## Calculated maximum zone-centre phonon frequency without LO shift, formation energy, minimum optical phonon frequency and mean nearest-neighbour distance of crystals of space group P6/mmm

Below are 9 crystals of space group P6/mmm. Their maximum zone-centre phonon frequency without LO shift, formation energy, minimum optical phonon frequency and mean nearest-neighbour distance come from calculations with r2SCAN in the unnamed code.

```
crystal   max. phonon at Γ, no LO shift (cm⁻¹)  formation energy (eV/atom)  min. optical phonon at Γ (cm⁻¹)  mean nearest-neighbour distance (Å)
MoB2                                    867.36                       -0.27                              285                               1.9636
Ni6MoSi6                                476.98                       -0.45                              -55                               2.3564
LiMgC12                                1464.98                        0.01                               95                               1.5660
KAl4IO6                                1095.47                       -2.47                              -82                               1.9991
ThPd2H2                                1286.32                       -0.56                               59                               1.9805
ThCo2H2                                1208.11                       -0.16                              127                               1.9486
LaPd2Si3                                331.96                       -0.64                               37                               2.6745
ThIr5                                   208.75                       -0.46                               10                               2.7200
LaZn2                                   165.76                       -0.37                              116                               2.8532
```

Of all the crystals, LiMgC12 has the highest formation energy (0.01 eV/atom). KAl4IO6 has the lowest formation energy (-2.47 eV/atom). The minimum optical phonon frequency and the formation energy tend to rise together. A crystal with a higher minimum optical phonon frequency usually has a higher formation energy too. MoB2 and LiMgC12 go against this trend. The minimum optical phonon frequency of MoB2 is higher (285 cm⁻¹ against 95 cm⁻¹). But its formation energy is lower (-0.27 eV/atom against 0.01 eV/atom). Some frequencies in the table are negative. These are imaginary frequencies. They show that the structure is not stable in this form.